Computed ionisation energy, electron affinity and minimum direct gap of films that contain oxygen

For 15 films that contain oxygen, the table gives the ionisation energy, electron affinity and minimum direct gap. These values come from calculations with HSE06, carried out in VASP. The crystal structures were relaxed beforehand with PBEsol.

```json
[
  {"crystal": "CdBiBrO2(010)", "crystal structure": "P2_1/m", "film": "6.3 Å", "ionisation energy (eV)": 6.666, "electron affinity (eV)": 2.60, "minimum direct gap (eV)": 4.09},
  {"crystal": "SrO(110)", "crystal structure": "rock salt", "film": "3.6 Å", "ionisation energy (eV)": 4.036, "electron affinity (eV)": 1.23, "minimum direct gap (eV)": 2.80},
  {"crystal": "V2O5(010)", "crystal structure": "Pmmn", "film": "5.8 Å", "ionisation energy (eV)": 7.672, "electron affinity (eV)": 4.73, "minimum direct gap (eV)": 3.29},
  {"crystal": "ZrO2(100)", "crystal structure": "P4_2/nmc", "film": "9.0 Å", "ionisation energy (eV)": 6.041, "electron affinity (eV)": 1.55, "minimum direct gap (eV)": 4.60},
  {"crystal": "SnO2(0001)", "crystal structure": "P3_121", "film": "8.3 Å", "ionisation energy (eV)": 8.576, "electron affinity (eV)": 5.24, "minimum direct gap (eV)": 3.40},
  {"crystal": "La2YCu3O6(110)", "crystal structure": "C2/m", "film": "3.6 Å", "ionisation energy (eV)": 5.003, "electron affinity (eV)": 1.83, "minimum direct gap (eV)": 3.29},
  {"crystal": "ZrTiO4(100)", "crystal structure": "Pmma", "film": "7.8 Å", "ionisation energy (eV)": 7.722, "electron affinity (eV)": 3.77, "minimum direct gap (eV)": 4.44},
  {"crystal": "Ag6TeO6(10-11)", "crystal structure": "R-3", "film": "10.0 Å", "ionisation energy (eV)": 6.295, "electron affinity (eV)": 5.12, "minimum direct gap (eV)": 1.27},
  {"crystal": "TiGeO4(001)", "crystal structure": "P-42_1m", "film": "17.6 Å", "ionisation energy (eV)": 6.864, "electron affinity (eV)": 3.59, "minimum direct gap (eV)": 3.27},
  {"crystal": "TiO2(010)", "crystal structure": "Pbca", "film": "4.6 Å", "ionisation energy (eV)": 9.195, "electron affinity (eV)": 4.12, "minimum direct gap (eV)": 5.11},
  {"crystal": "Li9AgO5(311)", "crystal structure": "–", "film": "14 Å, Ag at the surface", "ionisation energy (eV)": 5.074, "electron affinity (eV)": 3.00, "minimum direct gap (eV)": 2.13},
  {"crystal": "HfO2(001)", "crystal structure": "rutile", "film": "8.0 Å", "ionisation energy (eV)": 6.270, "electron affinity (eV)": 1.72, "minimum direct gap (eV)": 4.63},
  {"crystal": "BiVO4(110)", "crystal structure": "I4_1/amd", "film": "5.2 Å", "ionisation energy (eV)": 8.801, "electron affinity (eV)": 4.05, "minimum direct gap (eV)": 4.75},
  {"crystal": "GeO2(100)", "crystal structure": "rutile", "film": "11.1 Å", "ionisation energy (eV)": 9.795, "electron affinity (eV)": 5.94, "minimum direct gap (eV)": 3.86},
  {"crystal": "CeO2(111)", "crystal structure": "fluorite", "film": "12.5 Å", "ionisation energy (eV)": 7.236, "electron affinity (eV)": 3.71, "minimum direct gap (eV)": 3.64}
]
```

The ionisation energy and the electron affinity tend to move together. A higher ionisation energy usually comes with a larger electron affinity, but not in every case. ZrTiO4(100) does not fit this tendency: its ionisation energy is higher than that of Ag6TeO6(10-11) (7.722 eV against 6.295 eV), yet its electron affinity is smaller (3.77 eV against 5.12 eV). A close match in ionisation energy does not guarantee one in electron affinity. Ag6TeO6(10-11) and HfO2(001), at 6.295 eV and 6.270 eV, have electron affinities of 5.12 eV and 1.72 eV.